Below are 9 crystals that contain palladium. We calculated their Debye temperature, minimum optical phonon frequency and elastic constant C33 with PET-OMat-S, using UPET 0.3.1.

| crystal | structure | elastic Debye temperature (K) | min. optical phonon at Γ (cm⁻¹) | C33 (GPa) |
|---|---|---|---|---|
| Na4PdPt | R-3m | 151.86 | 35.9 | 29 |
| AuPd5Sn6 | P-3m1 | 180.66 | 40.1 | 130 |
| Fe2CoPd | P-6m2 | 276.18 | 55.9 | 265 |
| Pd2Ir7 | P-31m | 368.82 | 73.8 | 524 |
| Co3Pd3Pt2 | P4mm | 330.96 | 77.2 | 241 |
| CoNiPd | P3m1 | 411.05 | 92.7 | 334 |
| AlCuPd2 | I4/mmm | 344.55 | 112.4 | 184 |
| MnCo2Ni4Pd | P-4m2 | 433.84 | 132.2 | 203 |
| Li2PdH4 | I4/mmm | 361.52 | 222.1 | 72 |

Of all crystals in the table, MnCo2Ni4Pd has the highest Debye temperature (433.84 K). Na4PdPt has the lowest Debye temperature (151.86 K). As a rule, a higher minimum optical phonon frequency comes with a higher Debye temperature. There may be exceptions. Compare AlCuPd2 (minimum optical phonon frequency 112.4 cm⁻¹, Debye temperature 344.55 K) with Pd2Ir7 (minimum optical phonon frequency 73.8 cm⁻¹, Debye temperature 368.82 K). AlCuPd2 has the higher minimum optical phonon frequency, yet the lower Debye temperature.